### Results for crystals of space group P-6m2: density and volume per atom

This table holds calculated density and volume per atom for 6 crystals of space group P-6m2. The calculations used revPBE and were run in SIESTA 5.4.2. Unlike the other columns, the mean atomic mass follows from the formula alone and needs no calculation.

| crystal | density (g/cm³) | volume per atom (Å³) | mean atomic mass (u) |
|---|---|---|---|
| CaMg4Hf | 3.45 | 25.32 | 52.6 |
| CaMg4Mn | 2.11 | 25.24 | 32.0 |
| CaMg4Ta | 3.53 | 24.92 | 53.0 |
| Cu2TeSe | 6.90 | 20.08 | 83.4 |
| HfNbN2 | 10.87 | 11.44 | 74.9 |
| W4MoN5 | 14.34 | 10.44 | 90.1 |

Where the volume per atom is larger, the density is mostly lower. CaMg4Hf does not follow this: its volume per atom is larger than that of CaMg4Mn (25.32 Å³ against 25.24 Å³), yet its density is higher (3.45 g/cm³ against 2.11 g/cm³). Although CaMg4Hf has the larger volume per atom, it is denser than CaMg4Mn. The reason is the mean atomic mass: 52.6 u for CaMg4Hf against 32.0 u for CaMg4Mn. Density is that mass divided by the volume per atom. The volume per atom is largest for CaMg4Hf (25.32 Å³) and smallest for W4MoN5 (10.44 Å³).